Below are 11 crystals that contain scandium. Their minimum direct gap, effective hole mass and formation energy were calculated using PBE as implemented in VASP 6.6.1.

```
crystal             minimum direct gap (eV)  hole mass (mₑ)  formation energy (eV/atom)
Y3Sc4InN8 (Pm)                          0.5           0.439                       -1.52
ScAl2BP4 (P3m1)                         0.8           0.503                       -0.39
ScAl2In2N5 (R3m)                        1.1           0.642                       -0.73
ScAlO3 (Cc)                             4.2           3.140                       -3.20
YScAlN3 (Pmmm)                          0.6           0.411                       -1.40
YScBi2O6 (P3m1)                         1.9           0.565                       -2.25
ScBiO3 (P6_3/mmc)                       1.8           1.591                       -2.30
YScAlN3 (I4mm)                          0.6           0.410                       -1.39
Na3ScI4F2 (I4/mmm)                      2.7           2.013                       -1.90
YScInN3 (C2/m)                          1.2           0.487                       -1.07
ScTaO4 (I-4m2)                          3.0           1.880                       -3.20
```

ScAlO3 has the largest minimum direct gap in the table (4.2 eV), and Y3Sc4InN8 the smallest minimum direct gap (0.5 eV). In most cases a crystal with a larger effective hole mass also has a larger minimum direct gap. One exception is Y3Sc4InN8, whose effective hole mass of 0.439 mₑ is larger than the 0.410 mₑ of YScAlN3 (I4mm), whilst its minimum direct gap, 0.5 eV, is smaller than 0.6 eV. Of the crystals listed, 4 contain oxygen. Their mean minimum direct gap is 2.7 eV, compared with 1.1 eV for the rest.